# Calculated density, maximum zone-centre phonon frequency without LO shift, density of states near the Fermi level and minimum optical phonon frequency of crystals of space group P-62m

The table below gives the density, maximum zone-centre phonon frequency without LO shift, density of states near the Fermi level and minimum optical phonon frequency of 6 crystals of space group P-62m, calculated with PBEsol in SIESTA 5.4.2.

| crystal | density (g/cm³) | max. phonon at Γ, no LO shift (cm⁻¹) | DOS within 0.2 eV of the Fermi level (states/eV per atom) | min. optical phonon at Γ (cm⁻¹) |
|---|---|---|---|---|
| LiCuSi | 3.984 | 449.4 | 0.311 | 127.86 |
| Zr6Ga2Pt | 8.121 | 216.7 | 1.041 | 88.55 |
| Zr6Ga2Ag | 7.221 | 228.2 | 1.040 | 94.59 |
| CaCuSi | 4.093 | 350.3 | 0.483 | 102.64 |
| In3CuTe2S3 | 4.172 | 371.3 | 0.308 | -84.24 |
| ZnCuSi | 6.281 | 363.2 | 0.353 | -26.03 |

In the table, Zr6Ga2Pt has the highest density of states near the Fermi level and In3CuTe2S3 the lowest density of states near the Fermi level, with values of 1.041 states/eV per atom and 0.308 states/eV per atom respectively. Crystals with a higher maximum zone-centre phonon frequency without LO shift tend, on the whole, to have a lower density of states near the Fermi level.

This does not hold for LiCuSi and In3CuTe2S3. The maximum zone-centre phonon frequency without LO shift of LiCuSi is higher, at 449.4 cm⁻¹ against 371.3 cm⁻¹, but its density of states near the Fermi level is higher, at 0.311 states/eV per atom against 0.308 states/eV per atom. Averaged over the 3 crystals that contain silicon, the density of states near the Fermi level is 0.382 states/eV per atom. For the remaining crystals it is 0.796 states/eV per atom. Regarding the phonon frequencies listed in the table, please read any negative entry as an imaginary frequency. Such a mode means the structure, as given, is not stable.